### Hydrogen interstitials in crystals that contain oxygen: defect formation energy and maximum shift of a host atom

Below are the defect formation energy and maximum shift of a host atom for 10 hydrogen interstitials in crystals that contain oxygen. I computed every value with PET-OMat-S in UPET.

| crystal | crystal structure | defect | defect formation energy (eV) | max. shift of a host atom (Å) |
|---|---|---|---|---|
| SrBi2O6 | P-31m | H interstitial, cell of 28 atoms | -1.330 | 0.25 |
| IrO2 | P4_2/mnm | H interstitial, cell of 25 atoms | 0.179 | 0.29 |
| PbSb2O6 | P-31m | H interstitial, cell of 28 atoms | 0.264 | 0.26 |
| YTaSi2O8 | I-4m2 | H interstitial, cell of 37 atoms | 0.572 | 0.52 |
| GeO2 | P4_2/mnm | H interstitial, cell of 25 atoms | 0.904 | 0.23 |
| Ga2CdO4 | spinel | H interstitial, cell of 29 atoms | 1.278 | 0.47 |
| MgZnO2 | Pmc2_1 | H interstitial, cell of 33 atoms | 1.506 | 0.70 |
| SiGeO4 | Cmmm | H interstitial, cell of 25 atoms | 1.519 | 0.19 |
| Zr3HfO8 | I-42m | H interstitial, cell of 25 atoms | 1.791 | 0.56 |
| Al2O3 | R-3c | H interstitial, cell of 41 atoms | 3.571 | 0.05 |

Sorting by the defect formation energy does not bring the maximum shift of a host atom into any recognisable order. The maximum shift of a host atom runs from 0.05 Å for the H interstitial in Al2O3 up to 0.70 Å for the H interstitial in MgZnO2. For the H interstitial in MgZnO2 and the H interstitial in SiGeO4 the defect formation energy is almost the same (1.506 eV, 1.519 eV). The maximum shift of a host atom is not: 0.70 Å for the H interstitial in MgZnO2, 0.19 Å for the H interstitial in SiGeO4.

Defect energies are for neutral defects, with atoms exchanged with the pure elements.